**Calculated change in volume per atom and distance to the site's neighbours of point defects in crystals that contain zinc**

PBE calculations in GPAW 26.7.0 give the change in volume per atom and distance to the site's neighbours of the 11 point defects in crystals that contain zinc listed here.

| crystal | crystal structure | defect | change in volume (%) | mean distance to neighbours (Å) |
|---|---|---|---|---|
| Li2Zn2AsP | R3m | C-doped, +1.2% biaxial strain in the (0001) plane, cell of 24 atoms | -2.328 | 2.31 |
| MnZn5Se6 | Pmm2 | P-doped, cell of 24 atoms | -1.798 | 2.36 |
| Zn2Cd4Te3Se3 | Cm | 25% Al | -1.315 | 2.59 |
| ZnSe | wurtzite | P-doped, +2% biaxial strain in the (0001) plane, cell of 36 atoms | -0.341 | 2.35 |
| ZnCdSeS | P3m1 | Ga-doped, cell of 32 atoms | -0.252 | 2.47 |
| ZnGeAs2 | I-42d | S-doped, cell of 32 atoms | 0.208 | 2.49 |
| CaZn2As2 | P-3m1 | Al-doped, cell of 30 atoms | 1.049 | 2.52 |
| Zn4Cd4Te7Se | Pm | 12.5% Al | 1.315 | 2.71 |
| Zn2AlCuSe4 | I-42m | Cd-doped, cell of 32 atoms | 1.515 | 2.63 |
| Zn3Cd2S5 | R3m | Tl-doped, cell of 30 atoms | 1.662 | 2.69 |
| Zn3Sn | Pmmn | 16.7% Ga | 2.809 | 2.90 |

- Zn3Sn with 16.7% Ga has the largest change in volume per atom, 2.809 %, and C-doped Li2Zn2AsP the smallest, -2.328 %.
- As a rule, where the change in volume per atom is larger, the distance to the site's neighbours is larger too.
- Exceptions exist. For Ga-doped ZnCdSeS, the change in volume per atom is -0.252 % and the distance to the site's neighbours 2.47 Å, for Zn2Cd4Te3Se3 with 25% Al they are -1.315 % and 2.59 Å, so the change in volume per atom of Ga-doped ZnCdSeS is larger while its distance to the site's neighbours is smaller.